### Crystals of space group P4/mmm that contain chlorine and their mean nearest-neighbour distance and Debye temperature

For 7 crystals of space group P4/mmm that contain chlorine, the mean nearest-neighbour distance and Debye temperature were calculated with r2SCAN. The calculations were run in the unnamed plane-wave code, and the results are collected in the table below. Unlike the other columns, the mean atomic mass comes from the formula alone.

\begin{tabular}{lrrr}
\hline
crystal & mean nearest-neighbour distance (Å) & elastic Debye temperature (K) & mean atomic mass (u) \\
\hline
MgZr2As3Cl & 2.659 & 368.1 & 66.71 \\
K2ICl & 3.382 & 170.5 & 60.14 \\
LaSc2S4Cl & 2.552 & 272.4 & 49.06 \\
BaSrPCl & 3.151 & 264.1 & 72.84 \\
BaSrSbCl & 3.325 & 208.8 & 95.54 \\
BaSrBiCl & 3.358 & 182.0 & 117.34 \\
BaSrAsCl & 3.205 & 239.2 & 83.83 \\
\hline
\end{tabular}

The Debye temperature ranges from 170.5 K for K2ICl to 368.1 K for MgZr2As3Cl. Where the Debye temperature is higher, the mean nearest-neighbour distance is mostly smaller.

The tendency does not hold for MgZr2As3Cl and LaSc2S4Cl. Of the two, MgZr2As3Cl has the higher Debye temperature, at 368.1 K compared with 272.4 K. Its mean nearest-neighbour distance, however, is larger: 2.659 Å compared with 2.552 Å. The series BaSrPCl 264.1 K, BaSrAsCl 239.2 K, BaSrSbCl 208.8 K, BaSrBiCl 182.0 K shows the Debye temperature decreasing steadily as one element moves down its group. Whether each of these crystals can actually be made is not shown by such calculations. Some are known only on paper.